# Data brief: defect formation energy and maximum shift of a host atom of point defects in crystals that contain arsenic

Below are defect formation energy and maximum shift of a host atom of 14 point defects in crystals that contain arsenic. None of the values is measured. They were computed in SevenNet with SevenNet-0.

```
crystal      crystal structure                                                      defect  defect formation energy (eV)  max. shift of a host atom (Å)
Ba2As2Se5                 P2_1                  As vacancy (site 4 of 4), cell of 35 atoms                          0.75                            0.9
ZnGeAs2                  I-42d                                As vacancy, cell of 31 atoms                          1.52                            0.5
Sr4Au3PtAs4           P6_3/mmc                            O interstitial, cell of 25 atoms                         -2.08                            0.3
LaAs                 rock salt                            O interstitial, cell of 33 atoms                         -2.54                            0.3
In2AsP                     R3m                          In-on-P antisite, cell of 28 atoms                          1.41                            0.2
Ga3SbAsP                  P3m1                           Cu interstitial, cell of 25 atoms                          0.89                            0.2
RuOsAs4                   P2/m  As vacancy (next to 1 As, 1 Os and 2 Ru), cell of 23 atoms                          2.02                            0.2
Al2Ga2As3P                  Pm           Al-on-As antisite (site 1 of 3), cell of 32 atoms                          1.73                            0.1
Ga2In3As5                   Cm           Ga-on-In antisite (site 3 of 3), cell of 30 atoms                         -0.21                            0.1
AlGaSbAs                    Pm           Al-on-Sb antisite (site 2 of 2), cell of 32 atoms                          1.14                            0.1
In3AsP2                  I-4m2                          P-on-As antisite, cell of 30 atoms                          0.01                            0.1
GaInAs2                    R3m                         As-on-Ga antisite, cell of 28 atoms                          1.18                            0.1
Sr2AgPtAs2               P-6m2                                Pt vacancy, cell of 23 atoms                          1.07                            0.1
AlGaInAs3                 Imm2                         Al-on-Ga antisite, cell of 30 atoms                         -0.32                            0.0
```

The defect formation energy spans from -2.54 eV for the O interstitial in LaAs to 2.02 eV for the As vacancy in RuOsAs4. No clear trend links the defect formation energy to the maximum shift of a host atom here.

The defects are neutral. Their energies refer to atoms exchanged with the pure elements.